We computed densities of states near the Fermi level with revPBE+D3(BJ) in CP2K 2026.2 for 10 crystals of two elements, and the table gives the results. The geometries come from an earlier relaxation with PBEsol. The mean atomic mass column is not a result of the calculations but follows from the formula.

```json
[
  {"crystal": "Mg2Pb", "structure": "antifluorite", "mean atomic mass (u)": 85, "DOS within 0.2 eV of the Fermi level (states/eV per atom)": 0.12},
  {"crystal": "Ge3C", "structure": "P3m1", "mean atomic mass (u)": 57, "DOS within 0.2 eV of the Fermi level (states/eV per atom)": 0.19},
  {"crystal": "Ag3Au", "structure": "Pmmn", "mean atomic mass (u)": 130, "DOS within 0.2 eV of the Fermi level (states/eV per atom)": 0.24},
  {"crystal": "ZnCu2", "structure": "Cmcm", "mean atomic mass (u)": 64, "DOS within 0.2 eV of the Fermi level (states/eV per atom)": 0.26},
  {"crystal": "Mg3Au", "structure": "P6_3/mmc", "mean atomic mass (u)": 67, "DOS within 0.2 eV of the Fermi level (states/eV per atom)": 0.29},
  {"crystal": "LuIn3", "structure": "Cu3Au type", "mean atomic mass (u)": 130, "DOS within 0.2 eV of the Fermi level (states/eV per atom)": 0.42},
  {"crystal": "Ga3In5", "structure": "Pmmm", "mean atomic mass (u)": 98, "DOS within 0.2 eV of the Fermi level (states/eV per atom)": 0.42},
  {"crystal": "Ba2Bi3", "structure": "Immm", "mean atomic mass (u)": 180, "DOS within 0.2 eV of the Fermi level (states/eV per atom)": 0.43},
  {"crystal": "NaPb3", "structure": "Cu3Au type", "mean atomic mass (u)": 161, "DOS within 0.2 eV of the Fermi level (states/eV per atom)": 0.47},
  {"crystal": "LaLu", "structure": "WC type", "mean atomic mass (u)": 157, "DOS within 0.2 eV of the Fermi level (states/eV per atom)": 1.74}
]
```

For the density of states near the Fermi level, the extremes are LaLu (1.74 states/eV per atom) and Mg2Pb (0.12 states/eV per atom). There is a clear tendency in the table for a higher mean atomic mass to come with a higher density of states near the Fermi level. The tendency does not hold for Mg2Pb and ZnCu2. The mean atomic mass is 85 u for Mg2Pb and 64 u for ZnCu2, while the density of states near the Fermi level is 0.12 states/eV per atom and 0.26 states/eV per atom respectively, so the density of states near the Fermi level of Mg2Pb is lower.